For 10 crystals of space group Cmcm, the band gap on the k-point mesh and net spin moment per atom were computed with PBE+U in VASP. The table shows them. A gap below 0.1 eV counts as zero.

```
crystal    gap on the k-point mesh (eV)  net moment per atom (μB)
EuGa3Co2                            0.0                     1.189
KHfMnF7                             4.8                     0.500
Cs3FeNiO4                           1.6                     0.333
Na3CoNiO4                           1.9                     0.222
CsNaVO3                             2.3                     0.167
BaVGe2O7                            2.3                     0.091
KGd2CuSe4                           0.9                     0.000
VFeO4                               2.3                     0.000
SrLi2V2O7                           0.5                     0.000
CsMnTlO3                            1.1                     0.000
```

For the 7 crystals that contain oxygen, the net spin moment per atom averages 0.116 μB. The remaining crystals average 0.563 μB. In this table the band gap on the k-point mesh and the net spin moment per atom show no clear relation.

Calculations of this kind do not show whether all of these crystals can be made, and some of them exist only on paper.